Results for crystals of space group R32: volume per atom, band gap, formation energy and density

The table lists 18 crystals of space group R32 with their volume per atom, band gap, formation energy and density. All values were calculated with PBE in Quantum ESPRESSO.

| crystal | volume per atom (Å³) | band gap (eV) | formation energy (eV/atom) | density (g/cm³) |
|---|---|---|---|---|
| Al3GaO6 | 9.066 | 4.577 | -2.6666 | 4.518 |
| TiFeO3 | 10.519 | 0.000 | -2.1887 | 4.790 |
| BaTiAl2O6 | 11.192 | 1.625 | -2.6451 | 4.973 |
| LaSc3B4O12 | 11.365 | 4.290 | -3.0550 | 3.719 |
| NaLiTa2O6 | 11.510 | 3.038 | -2.6523 | 7.038 |
| NaLiNb2O6 | 11.570 | 2.282 | -2.5120 | 4.474 |
| YAlO3 | 11.659 | 4.145 | -3.0807 | 4.668 |
| BaAl2PbO6 | 11.697 | 0.000 | -2.1442 | 7.020 |
| LiTa2AgO6 | 11.707 | 2.093 | -2.3115 | 8.123 |
| LaTi2BiO6 | 12.434 | 0.000 | -2.6080 | 7.206 |
| SrSc2TiO6 | 12.941 | 2.268 | -3.0900 | 4.124 |
| Ni3S2 | 13.505 | 0.000 | -0.3782 | 5.907 |
| BaSc2TiO6 | 13.553 | 2.113 | -3.0376 | 4.547 |
| BaSc2ZrO6 | 13.557 | 3.085 | -3.1737 | 5.077 |
| HfCdO3 | 13.598 | 2.272 | -2.4792 | 8.277 |
| LaSn2PbO6 | 14.737 | 0.000 | -1.8247 | 7.657 |
| NaLiNb2S6 | 20.549 | 0.000 | -0.8875 | 3.298 |
| NaLiNb2Se6 | 23.713 | 0.000 | -0.7049 | 4.829 |

YAlO3 and SrSc2TiO6 are close in formation energy, at -3.0807 eV/atom and -3.0900 eV/atom. In band gap they are far apart, at 4.145 eV and 2.268 eV. In general, a higher formation energy goes with a smaller band gap. Al3GaO6 and SrSc2TiO6 go against this. Al3GaO6 has a higher formation energy (-2.6666 eV/atom against -3.0900 eV/atom), yet its band gap is larger (4.577 eV against 2.268 eV). The mean band gap is 2.119 eV for the 15 crystals that contain oxygen, and 0.000 eV for the others.

The calculations give no answer on whether all these crystals can be made. Some of them are only hypothetical.